### Table of density and volume per atom for crystals of space group I4/mmm that contain oxygen

For 15 crystals of space group I4/mmm that contain oxygen, the table gives the density and volume per atom as calculated with PET-OMAD-S in UPET 0.3.1. The mean atomic mass is not a result of the calculations. It follows directly from the formula.

```json
[
  {"crystal": "Ba2SrCaTi4O12", "mean atomic mass (u)": 39, "density (g/cm³)": 5.414, "volume per atom (Å³)": 12.051},
  {"crystal": "Na2La2Ti3O10", "mean atomic mass (u)": 37, "density (g/cm³)": 4.939, "volume per atom (Å³)": 12.408},
  {"crystal": "Ba2SnO4", "mean atomic mass (u)": 65, "density (g/cm³)": 6.664, "volume per atom (Å³)": 16.280},
  {"crystal": "Ba2PbO4", "mean atomic mass (u)": 78, "density (g/cm³)": 7.338, "volume per atom (Å³)": 17.647},
  {"crystal": "Sr2TiO4", "mean atomic mass (u)": 41, "density (g/cm³)": 5.096, "volume per atom (Å³)": 13.365},
  {"crystal": "Ca2ZnCl2O2", "mean atomic mass (u)": 35, "density (g/cm³)": 3.681, "volume per atom (Å³)": 16.011},
  {"crystal": "Sr2HfO4", "mean atomic mass (u)": 60, "density (g/cm³)": 6.627, "volume per atom (Å³)": 14.952},
  {"crystal": "Mg2SiO4", "mean atomic mass (u)": 20, "density (g/cm³)": 3.638, "volume per atom (Å³)": 9.173},
  {"crystal": "Ba2GeO4", "mean atomic mass (u)": 59, "density (g/cm³)": 6.632, "volume per atom (Å³)": 14.711},
  {"crystal": "Bi2SO2", "mean atomic mass (u)": 96, "density (g/cm³)": 9.224, "volume per atom (Å³)": 17.355},
  {"crystal": "W2S5O", "mean atomic mass (u)": 68, "density (g/cm³)": 4.986, "volume per atom (Å³)": 22.645},
  {"crystal": "Sr4As2O", "mean atomic mass (u)": 74, "density (g/cm³)": 4.588, "volume per atom (Å³)": 26.698},
  {"crystal": "CsAgO", "mean atomic mass (u)": 86, "density (g/cm³)": 5.442, "volume per atom (Å³)": 26.118},
  {"crystal": "Mg3Cu2Cl2O4", "mean atomic mass (u)": 30, "density (g/cm³)": 3.812, "volume per atom (Å³)": 13.262},
  {"crystal": "NaCuO", "mean atomic mass (u)": 34, "density (g/cm³)": 3.786, "volume per atom (Å³)": 14.990}
]
```

For the volume per atom, the extremes are Sr4As2O at 26.698 Å³ and Mg2SiO4 at 9.173 Å³. In most cases, a crystal with a higher mean atomic mass also has a larger volume per atom. Ba2SrCaTi4O12 goes against this tendency. Its mean atomic mass is higher than that of NaCuO (39 u against 34 u), yet its volume per atom, 12.051 Å³, is smaller than the 14.990 Å³ of NaCuO. Compare Sr2TiO4 and Ca2ZnCl2O2 as well. The mean atomic mass of Sr2TiO4 (41 u) is higher than that of Ca2ZnCl2O2 (35 u), while the volume per atom of Sr2TiO4 is smaller, with 13.365 Å³ against 16.011 Å³. For Ba2GeO4 14.711 Å³, Ba2SnO4 16.280 Å³, Ba2PbO4 17.647 Å³, where a single element moves down its group, the volume per atom rises every time. Averaged over the 3 crystals that contain titanium, the volume per atom is 12.608 Å³, compared with 17.487 Å³ for the rest.